**Densities of states near the Fermi level for crystals that contain aluminium**

The densities of states near the Fermi level below were calculated for 16 crystals that contain aluminium with WC, using Elk. Structural relaxation used a different method, PBE. The column of mean atomic mass follows directly from each formula.

| crystal | structure | mean atomic mass (u) | DOS within 0.2 eV of the Fermi level (states/eV per atom) |
|---|---|---|---|
| TiAl2 | Fddd | 34 | 1.21 |
| Al4NiRhMo2 | R-3m | 58 | 1.12 |
| AlFe | CsCl type | 41 | 1.11 |
| AlNi2Se2 | I4/mmm | 60 | 1.02 |
| VAl | P4/mmm | 39 | 0.72 |
| Ti3AlB | Pm-3m | 36 | 0.62 |
| AlW | P4/mmm | 105 | 0.57 |
| CaLiAlP2 | Pmmm | 27 | 0.51 |
| TiAl3 | I4/mmm | 32 | 0.45 |
| AlCo | CsCl type | 43 | 0.45 |
| AlNi | CsCl type | 43 | 0.43 |
| AlSn | WC type | 73 | 0.41 |
| AlCu | CsCl type | 45 | 0.35 |
| AlCu | P4/mmm | 45 | 0.34 |
| ZnAl | R-3m | 46 | 0.31 |
| Al2AsN | P3m1 | 36 | 0.11 |

Density of states near the Fermi level ranges from 0.11 states/eV per atom for Al2AsN to 1.21 states/eV per atom for TiAl2. Sorting by mean atomic mass leaves the density of states near the Fermi level without a clear pattern.